# Crystals of space group P-4m2 that contain selenium: minimum direct gap and lattice parameter a

Here we have calculated the minimum direct gap and lattice parameter a for 7 crystals of space group P-4m2 that contain selenium, using SCAN+rVV10 as the method and VASP 6.6.1 as the program, and collected the results in a table. The mean atomic mass is listed only for comparison, since it can be found from the formula without any calculation.

| crystal | mean atomic mass (u) | minimum direct gap (eV) | a (Å) |
|---|---|---|---|
| Be2SeS | 32.26 | 3.152 | 3.5356 |
| Al3CuP2Se2 | 45.55 | 1.178 | 3.8761 |
| Al3CuAs2Se2 | 56.53 | 1.331 | 3.9635 |
| MgZn3Se4 | 67.04 | 2.082 | 4.0404 |
| Zn3CdSe4 | 78.05 | 1.467 | 4.0646 |
| Zn3HgSe4 | 89.08 | 0.869 | 4.0654 |
| Pb2SeS | 131.36 | 0.949 | 4.7658 |

The order of the crystals by lattice parameter a and their order by mean atomic mass match exactly, from the first entry to the last. Reading down the column, we find that the lattice parameter a is largest for Pb2SeS, at 4.7658 Å, and smallest for Be2SeS, at 3.5356 Å.